## Computed static permittivity and volume per atom of crystals that contain zirconium

This entry records static permittivity and volume per atom of 9 crystals that contain zirconium. The values were calculated with r2SCAN, using the unnamed code.

| crystal | static relative permittivity | volume per atom (Å³) |
|---|---|---|
| Cs2ZrCl6 (Fm-3m) | 6.0 | 32.2 |
| ZrHfSi2O8 (Cm) | 17.6 | 11.6 |
| ZrIn2F6 (C2/m) | 22.6 | 19.4 |
| ZrTiN2O (I4mm) | 23.7 | 15.9 |
| Sr2ZrPdO6 (Fm-3m) | 29.4 | 13.0 |
| ZrGePb2O6 (Amm2) | 49.0 | 13.8 |
| Zr2TiZn3N6 (P31m) | 55.9 | 11.8 |
| Zr3HfO8 (Amm2) | 63.9 | 11.2 |
| ZrHfO4 (P-4m2) | 76.3 | 11.2 |

The static permittivity ranged from 6.0 for Cs2ZrCl6 to 76.3 for ZrHfO4. Where the static permittivity was higher, the volume per atom was mostly smaller. The comparison of ZrGePb2O6 with ZrHfSi2O8 ran the other way. With 49.0 against 17.6, ZrGePb2O6 had the higher static permittivity, yet its volume per atom of 13.8 Å³ was larger than the 11.6 Å³ of ZrHfSi2O8. Of the crystals listed, 3 contain hafnium. Their mean static permittivity was 52.6, that of the others 31.1.